The mean nearest-neighbour distance, formation energy and density of crystals that contain niobium

The table below lists the mean nearest-neighbour distance, formation energy and density of 8 crystals that contain niobium, calculated with PBEsol in VASP. The column with the mean atomic mass is derived from the formula and not from any calculation.

\begin{tabular}{lrrrrr}
\hline
crystal & structure & mean nearest-neighbour distance (Å) & mean atomic mass (u) & formation energy (eV/atom) & density (g/cm³) \\
\hline
TiTa3Nb2C3 & Cm & 2.144 & 90.3 & -0.6288 & 11.1 \\
Nb2Co3Ni & P6\_3/mmc & 2.474 & 70.2 & -0.2012 & 9.5 \\
Ta3NbSe6 & Pm & 2.564 & 111.0 & -0.8212 & 9.5 \\
TaNb5C6 & Amm2 & 2.254 & 59.8 & -0.2190 & 8.8 \\
K3TaNb2O9 & Amm2 & 2.096 & 41.9 & -2.6830 & 5.4 \\
TaNbO4F2 & Pmmm & 1.954 & 47.0 & -2.8585 & 5.2 \\
NbCuS3 & C2/m & 2.218 & 50.5 & -0.5622 & 4.3 \\
NbSbS4 & I-4 & 2.331 & 57.2 & -0.3818 & 3.4 \\
\hline
\end{tabular}

Crystals with a higher mean atomic mass tend to have a larger mean nearest-neighbour distance as well. TiTa3Nb2C3 and NbSbS4 run against this tendency. TiTa3Nb2C3 has the higher mean atomic mass of the two (90.3 u and 57.2 u), while its mean nearest-neighbour distance is smaller (2.144 Å and 2.331 Å). Among these crystals, Ta3NbSe6 has the largest mean nearest-neighbour distance, at 2.564 Å, and TaNbO4F2 the smallest, at 1.954 Å.